### Films that contain niobium and their mean nearest-neighbour distance and work function

Calculations with PBEsol in GPAW 26.7.0 provide the mean nearest-neighbour distance and work function of 13 films that contain niobium, which are given in the table below.

\begin{tabular}{lrrrr}
\hline
crystal & crystal structure & film & mean nearest-neighbour distance (Å) & work function (eV) \\
\hline
TaNb3C2(100) & – & 11 Å, Ta at the surface & 2.13 & 3.750 \\
Nb2CN(10-10) & P-3m1 & 10.4 Å & 2.15 & 3.592 \\
TaNbC2(10-10) & – & 8 Å, C at the surface & 2.18 & 4.666 \\
NbS2(001) & rutile & 9.9 Å & 2.36 & 4.937 \\
NbIrSi(100) & Pnma & 12.8 Å & 2.47 & 4.859 \\
TaNbAsP(100) & Imm2 & 6.7 Å & 2.47 & 4.806 \\
NbAs(110) & I4\_1md & 7.3 Å & 2.53 & 4.113 \\
TaNbAs2(010) & Imm2 & 6.9 Å & 2.54 & 4.804 \\
NbWSi4(100) & C2/m & 12.0 Å & 2.57 & 4.295 \\
TiNbMo3(100) & – & 13 Å, Nb at the surface & 2.61 & 3.737 \\
Ti3Nb2Ge10(001) & – & 11 Å, Nb at the surface & 2.62 & 4.249 \\
NbMo(010) & Cmmm & 4.5 Å & 2.64 & 4.584 \\
Ti3Nb(10-10) & – & 10 Å, Nb at the surface & 2.73 & 4.771 \\
\hline
\end{tabular}

The mean nearest-neighbour distance does not follow the work function in any evident way here. TaNb3C2(100) (work function 3.750 eV, mean nearest-neighbour distance 2.13 Å) and TiNbMo3(100) (work function 3.737 eV, mean nearest-neighbour distance 2.61 Å) agree closely in the first property and differ clearly in the second. The 3 crystals that contain carbon have a mean work function of 4.003 eV, while the others have one of 4.516 eV. The work function is largest for NbS2(001), at 4.937 eV, and smallest for Nb2CN(10-10), at 3.592 eV.